In a series of MACE calculations with MACE-MPA-0+D3(BJ), the density and volume per atom were determined for 17 crystals of space group R3m, and the table summarizes the outcome. Unlike the other columns, the mean atomic mass was not calculated but derived from the formula of each crystal.

| crystal | density (g/cm³) | volume per atom (Å³) | mean atomic mass (u) |
|---|---|---|---|
| MgGa2O4 | 5.2 | 10.43 | 33 |
| MgZn3O4 | 4.9 | 12.10 | 36 |
| ScAlCdO4 | 4.8 | 12.36 | 35 |
| Y3Sc4N7 | 5.1 | 12.63 | 39 |
| KNaTaNbO6 | 5.6 | 12.87 | 43 |
| KTaO3 | 6.9 | 12.88 | 54 |
| InAgPt3O8 | 9.3 | 12.89 | 72 |
| KNbO3 | 4.5 | 13.36 | 36 |
| Zn3Cd2Se2S3 | 4.9 | 22.97 | 68 |
| GaInP2 | 4.4 | 23.14 | 62 |
| GaInAs2 | 5.4 | 25.86 | 84 |
| Sb2TeSeS | 6.0 | 26.62 | 96 |
| InS | 4.5 | 26.97 | 73 |
| Al3InSb3As | 4.6 | 28.52 | 79 |
| GaInSb2 | 5.6 | 31.72 | 107 |
| Mg2PbI6 | 5.2 | 36.06 | 113 |
| HgPbTe2 | 7.6 | 36.23 | 166 |

Of all the crystals listed, HgPbTe2 shows the largest volume per atom (36.23 Å³) and MgGa2O4 the smallest (10.43 Å³). On the whole, the mean atomic mass is higher where the volume per atom is larger, even if not every pair of crystals follows this pattern. One pair that departs from this trend is KNbO3 and KNaTaNbO6. Although the volume per atom of KNbO3 is larger (13.36 Å³ compared with 12.87 Å³), its mean atomic mass of 36 u is lower than the 43 u found for KNaTaNbO6. In GaInP2 23.14 Å³, GaInAs2 25.86 Å³, GaInSb2 31.72 Å³, where only one element changes from one member of its group to the next, the volume per atom becomes larger step by step.